We look at the work function, density of states near the Fermi level and maximum atomic spin moment of 6 films that contain nickel. The numbers are calculated, not measured. The method is vdW-DF-C09, and the program is SIESTA 5.4.2. The atomic positions and cells had already been relaxed with PBE.

```
crystal          crystal structure                     film  work function (eV)  DOS within 0.2 eV of the Fermi level (states/eV per atom)  max. spin moment of an atom (μB)
MnFeNi4Si2(110)                  –   8 Å, Fe at the surface               4.691                                                      0.852                              3.12
MnNi2Si(110)                     –   8 Å, Mn at the surface               4.574                                                      0.600                              3.84
Fe2Co2Ni(001)                 C2/m                   16.4 Å               3.960                                                      1.074                              3.02
FeNi3(111)              Cu3Au type                    6.1 Å               5.048                                                      0.959                              2.95
Co5Ni2(0001)                     –  14 Å, Ni at the surface               4.805                                                      1.111                              1.63
FeNi(11-20)                WC type                    6.3 Å               4.070                                                      1.077                              3.12
```

- The maximum atomic spin moment is largest for MnNi2Si(110) (3.84 μB). It is smallest for Co5Ni2(0001) (1.63 μB).
- Look at the density of states near the Fermi level and the maximum atomic spin moment side by side. Where the density of states near the Fermi level is higher, the maximum atomic spin moment is mostly smaller.
- FeNi(11-20) and FeNi3(111) do not fit the tendency. FeNi(11-20) has a higher density of states near the Fermi level (1.077 states/eV per atom, against 0.959 states/eV per atom for FeNi3(111)). Its maximum atomic spin moment is larger all the same (3.12 μB, against 2.95 μB).